For 11 nitrogen-doped crystals, the following table gives the density of states near the Fermi level, change in volume per atom and distance to the site's neighbours as calculated with HSE06 in the unnamed plane-wave code.

| crystal | crystal structure | defect | DOS within 0.4 eV of the Fermi level (states/eV per atom) | change in volume (%) | mean distance to neighbours (Å) |
|---|---|---|---|---|---|
| B13C2 | R-3m | N-doped, cell of 60 atoms | 0.12 | -0.7 | 1.73 |
| Ti2O | CdI2 type | N-doped, cell of 27 atoms | 0.24 | 0.1 | 2.09 |
| NbC | rock salt | N-doped, cell of 54 atoms | 0.29 | -0.1 | 2.28 |
| ScB2 | P6/mmm | N-doped, cell of 24 atoms | 0.21 | -2.1 | 1.81 |
| Ba2NaTa3O9 | P-3m1 | N-doped, cell of 30 atoms | 0.16 | 0.3 | 1.94 |
| NbS | NiAs type | N-doped, cell of 36 atoms | 0.49 | -1.3 | 2.29 |
| InP | rock salt | N-doped, cell of 32 atoms | 0.24 | 0.6 | 2.62 |
| La3GaO | Pm-3m | N-doped, cell of 35 atoms | 0.47 | 0.5 | 2.49 |
| Ti2AlC | P6_3/mmc | N-doped, cell of 32 atoms | 0.27 | -0.7 | 2.07 |
| CuAsS | Pnma | N-doped, cell of 24 atoms | 0.14 | -3.8 | 1.93 |
| Ba3TiTa2O9 | P-3m1 | N-doped, cell of 45 atoms | 0.19 | 0.1 | 1.98 |

The density of states near the Fermi level is highest for N-doped NbS, at 0.49 states/eV per atom, and lowest for N-doped B13C2, at 0.12 states/eV per atom. Where the distance to the site's neighbours is larger, the density of states near the Fermi level is mostly higher too. N-doped InP and N-doped NbC go against this tendency: N-doped InP has the larger distance to the site's neighbours (2.62 Å against 2.28 Å), yet its density of states near the Fermi level is lower (0.24 states/eV per atom against 0.29 states/eV per atom).